# Table of maximum zone-centre phonon frequency without LO shift and mean nearest-neighbour distance for crystals that contain arsenic

Below are 19 crystals that contain arsenic with their maximum zone-centre phonon frequency without LO shift and mean nearest-neighbour distance. The values come from LDA calculations in CP2K. Unlike the other columns, the mean atomic mass comes directly from the formula.

```
crystal,structure,mean atomic mass (u),"max. phonon at Γ, no LO shift (cm⁻¹)",mean nearest-neighbour distance (Å)
LaSb2As3,P-6m2,101.20,183.65,2.8985
YAs,rock salt,81.91,196.07,2.8458
Hg2AsBr,R3m,139.00,198.55,2.6209
In2SbAs,P3m1,106.58,210.71,2.6683
Cd2AsBr,P3m1,94.91,211.30,2.6098
CaZn2As2,P-3m1,64.14,220.00,2.5737
ZnSnAs2,I-42d,83.48,251.63,2.4705
GaIn2SbAs2,Imm2,95.16,252.75,2.5309
Zn2AsI,P3m1,83.15,272.71,2.4538
Al2SbAs,P4/mmm,62.66,272.73,2.7227
TiCoAs,half-Heusler,60.57,300.11,2.3779
FeSbAs,Pmn2_1,84.18,321.29,2.3893
Ga4SbAs2P,P3m1,72.68,355.12,2.4261
GaAlAs2,R3m,61.64,366.32,2.4486
Al4SbAs3,Pmm2,56.81,380.18,2.4649
AlSb2As3,P3m1,82.54,385.06,2.5621
Ga4AsN3,P-43m,49.48,536.17,2.0418
B2AsN,P-4m2,27.64,860.14,1.7569
GaBAsN,P-6m2,42.37,926.91,1.8810
```

On the whole, the mean nearest-neighbour distance is smaller where the maximum zone-centre phonon frequency without LO shift is higher. The tendency does not hold for AlSb2As3 and TiCoAs. Although AlSb2As3 has the higher maximum zone-centre phonon frequency without LO shift of the two (385.06 cm⁻¹, 300.11 cm⁻¹), its mean nearest-neighbour distance of 2.5621 Å is larger than the 2.3779 Å of TiCoAs. Crystals that contain nitrogen (3 of them) have an average maximum zone-centre phonon frequency without LO shift of 774.41 cm⁻¹, and the others one of 273.64 cm⁻¹. Of all the entries, GaBAsN has the highest maximum zone-centre phonon frequency without LO shift, at 926.91 cm⁻¹. The lowest is that of LaSb2As3, at 183.65 cm⁻¹.